**Crystals that contain aluminium: calculated band gaps**

This table gives band gaps for 12 crystals that contain aluminium. The values are not measured. They were calculated with r2SCAN, using VASP. The crystal structures were relaxed beforehand with a different method, PBE. Only the mean atomic mass does not come from the calculations. It is computed from the formula.

| crystal | band gap (eV) | mean atomic mass (u) |
|---|---|---|
| Al5W (P6_322) | 0.00 | 53.1 |
| AlGa3SbN3 (P3m1) | 0.00 | 50.0 |
| Al2CuAg (P4/mmm) | 0.00 | 56.3 |
| AlCu (C2/m) | 0.00 | 45.3 |
| Al2Cu (Immm) | 0.00 | 39.2 |
| Al2Ga3In3N8 (P3m1) | 0.77 | 45.0 |
| Al2GaInAsP3 (Pmm2) | 1.74 | 50.8 |
| AlAgO2 (R-3m) | 1.78 | 41.7 |
| ScAlGa4In2O12 (P1) | 2.33 | 38.6 |
| NbAlO4 (P-4m2) | 2.56 | 30.6 |
| LaYAl2O6 (P-3m1) | 4.02 | 37.8 |
| LuAlSi2O7 (C2/m) | 5.27 | 33.6 |

For the 5 crystals that contain oxygen, the mean band gap is 3.19 eV, compared with 0.36 eV for the others. As a rule of thumb for this table, the larger the band gap, the lower the mean atomic mass. Not every pair of crystals follows it. Al2GaInAsP3 and Al2Cu do not follow this tendency. Al2GaInAsP3 has the larger band gap (1.74 eV against 0.00 eV), but its mean atomic mass is higher (50.8 u against 39.2 u).